## Computed gap between filled and empty levels, maximum shift of a host atom and defect formation energy for a set of point defects in crystals that contain zinc

For 12 point defects in crystals that contain zinc, the gap between filled and empty levels, maximum shift of a host atom and defect formation energy given below were obtained from PBE calculations performed with VASP.

```
crystal,crystal structure,defect,gap between filled and empty levels (eV),max. shift of a host atom (Å),defect formation energy (eV)
MgZnGe2O6,Pmc2_1,"Mg-on-Zn antisite, cell of 40 atoms",2.4,0.09,-2.86
Zn2Ni3O8,P6_3mc,"Ni-on-Zn antisite (6-fold site), cell of 26 atoms",0.0,0.11,0.63
ZnO,R3m,"Li interstitial, +1% biaxial strain in the (111) plane, cell of 33 atoms",0.0,0.15,-0.58
ZnCoO3,R-3,"Co-on-Zn antisite, cell of 40 atoms",0.0,0.17,0.87
Zn2GeSnO6,R3,"Zn-on-Sn antisite, cell of 40 atoms",0.0,0.32,3.50
Zn2CdTe3,Cm,"Cd vacancy (site 1 of 2), cell of 35 atoms",0.0,0.34,2.20
Mg2ZnTe2S,P3m1,"Te vacancy (next to 4 Mg), cell of 23 atoms",0.4,0.41,3.18
Mg3Zn4CdO8,Pm,"Mg vacancy (site 2 of 3), cell of 31 atoms",0.0,0.51,7.95
ZnS,R3m,"S vacancy (site 1 of 3), cell of 23 atoms",1.7,0.70,3.56
ZnSe,I-4m2,"Se vacancy, −1% biaxial strain in the (001) plane, cell of 31 atoms",1.6,0.76,3.38
ZnGa2Te4,I-4,"Ga vacancy (site 2 of 2), cell of 34 atoms",0.2,0.88,2.02
ZnCdW2O8,P2,"O vacancy (site 2 of 4), cell of 23 atoms",1.5,0.91,4.04
```

The data suggest that the maximum shift of a host atom is generally larger in crystals whose defect formation energy is higher. Not all crystals follow this pattern. The defect formation energy is higher for the Zn-on-Sn antisite in Zn2GeSnO6 (3.50 eV) than for the Ga vacancy in ZnGa2Te4 (2.02 eV), whereas the maximum shift of a host atom of the Zn-on-Sn antisite in Zn2GeSnO6 (0.32 Å) is smaller than that of the Ga vacancy in ZnGa2Te4 (0.88 Å). The defect formation energy of the Zn-on-Sn antisite in Zn2GeSnO6 (3.50 eV) is close to that of the S vacancy in ZnS (3.56 eV), whereas the maximum shift of a host atom is clearly different, 0.32 Å against 0.70 Å. The defect formation energy ranges from -2.86 eV for the Mg-on-Zn antisite in MgZnGe2O6 to 7.95 eV for the Mg vacancy in Mg3Zn4CdO8.

Defect energies are reported for neutral defects, with the pure elements as the reservoirs for the exchanged atoms.